Effective electron mass and band gap of selected crystals of space group P2/c that contain oxygen

Below are 7 crystals of space group P2/c that contain oxygen with their effective electron mass and band gap. The values come from PBE calculations in GPAW 26.7.0. The mean atomic mass needs no calculation beyond the formula itself.

```
crystal,electron mass (mₑ),band gap (eV),mean atomic mass (u)
YSbO4,0.45,2.57,46
YTaO4,1.80,4.03,56
HfSnO4,0.43,3.24,60
ZnWO4,1.33,2.83,52
TaInO4,1.05,3.51,60
Na3SbO4,0.38,2.22,32
HfGeO4,0.53,3.33,53
```

On the whole, the band gap is larger where the effective electron mass is larger. The tendency does not hold for ZnWO4 and HfGeO4. Although ZnWO4 has the larger effective electron mass of the two (1.33 mₑ, 0.53 mₑ), its band gap of 2.83 eV is smaller than the 3.33 eV of HfGeO4.